Using VASP 6.6.1 with LAK, I obtained band gaps for 12 crystals that contain aluminium. These are listed in the table. All structures used here had first been relaxed with PBE. I derived the mean atomic mass from each formula. It is not a calculated result.

```
crystal       structure  mean atomic mass (u)  band gap (eV)
NbAlNiCu           P4mm                 60.53          0.000
Al2Ni              Immm                 37.55          0.000
AlGaIn2N4         I-42m                 47.80          1.362
AlFeBi2O6            R3                 59.68          1.986
LuAlO3              R3c                 49.99          6.104
AlGaIn2Sb4         Fmm2                101.67          0.491
Al3In3Co2Au2         Pm                 93.72          0.000
GaAlAs2             R3m                 61.64          1.496
Al2RhMo          P4/mmm                 63.21          0.000
Sc2AlN3           P-3m1                 26.49          1.030
AlCuSeS              Cc                 50.39          2.107
Al2Ga4PN5          P3m1                 36.16          0.000
```

No clear connection between the band gap and the mean atomic mass shows up in these results.